For 10 crystals of two elements, I calculated the densities of states near the Fermi level with PBEsol in Elk. The results are in the table below. The calculations used crystal structures that had previously been relaxed with LDA. I should add that the mean atomic mass comes from the formula, not from the calculations.

```json
[
  {"crystal": "VN", "structure": "zinc blende", "mean atomic mass (u)": 32.47, "DOS within 0.2 eV of the Fermi level (states/eV per atom)": 0.949},
  {"crystal": "Li2Y", "structure": "cubic Laves", "mean atomic mass (u)": 34.26, "DOS within 0.2 eV of the Fermi level (states/eV per atom)": 0.864},
  {"crystal": "InSi", "structure": "zinc blende", "mean atomic mass (u)": 71.45, "DOS within 0.2 eV of the Fermi level (states/eV per atom)": 0.643},
  {"crystal": "NbN", "structure": "zinc blende", "mean atomic mass (u)": 53.46, "DOS within 0.2 eV of the Fermi level (states/eV per atom)": 0.642},
  {"crystal": "TaN", "structure": "zinc blende", "mean atomic mass (u)": 97.48, "DOS within 0.2 eV of the Fermi level (states/eV per atom)": 0.593},
  {"crystal": "YPt2", "structure": "cubic Laves", "mean atomic mass (u)": 159.69, "DOS within 0.2 eV of the Fermi level (states/eV per atom)": 0.550},
  {"crystal": "BiSb", "structure": "zinc blende", "mean atomic mass (u)": 165.37, "DOS within 0.2 eV of the Fermi level (states/eV per atom)": 0.504},
  {"crystal": "BiSb", "structure": "wurtzite", "mean atomic mass (u)": 165.37, "DOS within 0.2 eV of the Fermi level (states/eV per atom)": 0.347},
  {"crystal": "AuPb2", "structure": "I4/mcm", "mean atomic mass (u)": 203.79, "DOS within 0.2 eV of the Fermi level (states/eV per atom)": 0.345},
  {"crystal": "Li2Au", "structure": "I4/mcm", "mean atomic mass (u)": 70.28, "DOS within 0.2 eV of the Fermi level (states/eV per atom)": 0.297}
]
```

Crystals with a higher mean atomic mass tend, on the whole, to have a lower density of states near the Fermi level. An exception can be seen in YPt2, whose mean atomic mass (159.69 u) is higher than that of Li2Au (70.28 u), while its density of states near the Fermi level (0.550 states/eV per atom) is higher than that of Li2Au (0.297 states/eV per atom).